The following table gives the product of resistivity and mean free path, Drude plasma energy and linear thermal expansion coefficient at 300 K for 12 crystals that contain vanadium. The values are results of PBEsol calculations run in VASP 6.6.1.

| crystal | structure | resistivity × mean free path (×10⁻¹⁶ Ω m²) | Drude plasma energy (eV) | linear thermal expansion at 300 K (×10⁻⁶/K) |
|---|---|---|---|---|
| NbV | CsCl type | 3.6 | 8.47 | 7.9 |
| TaV | CsCl type | 3.8 | 8.39 | 7.3 |
| V3Cr | Fm-3m | 4.0 | 7.84 | 7.6 |
| VCr | CsCl type | 5.6 | 7.50 | 6.9 |
| VW | CsCl type | 5.9 | 7.87 | 5.8 |
| VRuSi | half-Heusler | 7.4 | 4.33 | 6.5 |
| VWN2 | P-6m2 | 8.1 | 5.41 | 5.0 |
| VNi3 | I4/mmm | 11.6 | 3.87 | 9.5 |
| VMn | CsCl type | 12.7 | 4.92 | 6.5 |
| NbVN2 | P-6m2 | 18.1 | 3.17 | 4.5 |
| TaVN2 | P-6m2 | 19.1 | 3.00 | 4.5 |
| V2C | CdI2 type | 23.4 | 2.48 | 5.0 |

Crystals with a larger product of resistivity and mean free path tend to have a smaller linear thermal expansion coefficient at 300 K, although the relation is not strict. The trend does not hold for all pairs. The product of resistivity and mean free path of VNi3 is larger than that of VCr (11.6 ×10⁻¹⁶ Ω m² against 5.6 ×10⁻¹⁶ Ω m²), but its linear thermal expansion coefficient at 300 K is larger (9.5 ×10⁻⁶/K against 6.9 ×10⁻⁶/K). A comparison of group means shows that the 3 crystals that contain nitrogen average 4.7 ×10⁻⁶/K in linear thermal expansion coefficient at 300 K, and the others 7.0 ×10⁻⁶/K.